For 14 crystals of four elements, the table gives the longitudinal speed of sound, density and shear modulus, all calculated in SevenNet at the SevenNet-l3i5 level.

| crystal | structure | longitudinal speed of sound (km/s) | density (g/cm³) | shear modulus (GPa) |
|---|---|---|---|---|
| ZrSiN2O | Cc | 7.59 | 3.4 | 44 |
| Al3GaSb2As2 | Pmm2 | 4.58 | 4.2 | 23 |
| AlGa6As5P2 | Cm | 4.86 | 4.6 | 33 |
| MgCoCu2O4 | Cm | 4.87 | 4.8 | 18 |
| LaYAl2O6 | P-3m1 | 6.83 | 4.9 | 54 |
| Ga2InAs2P | P3m1 | 4.44 | 4.9 | 30 |
| ScInCu2O4 | C2/m | 5.69 | 5.3 | 36 |
| Al4CoNi2Cu | Pmmm | 6.07 | 5.9 | 45 |
| Ba3Ti2NbO9 | P-3m1 | 6.46 | 6.1 | 82 |
| Mn2Cd2Te3Se | P3m1 | 3.09 | 6.5 | 10 |
| Ba2ZrRuO6 | Fm-3m | 6.30 | 6.5 | 78 |
| CoNiSbAs | P3m1 | 4.56 | 8.2 | 33 |
| Hg4Te2SeS | P4/mmm | 2.72 | 9.2 | 14 |
| VWCN | Pmm2 | 7.35 | 11.2 | 177 |

Among these, VWCN has the highest density (11.2 g/cm³) and ZrSiN2O has the lowest density (3.4 g/cm³). In this table, the longitudinal speed of sound and the density don't seem to be related in any clear way. On average, the density is 4.6 g/cm³ for the 3 crystals that contain gallium and 6.5 g/cm³ for the rest.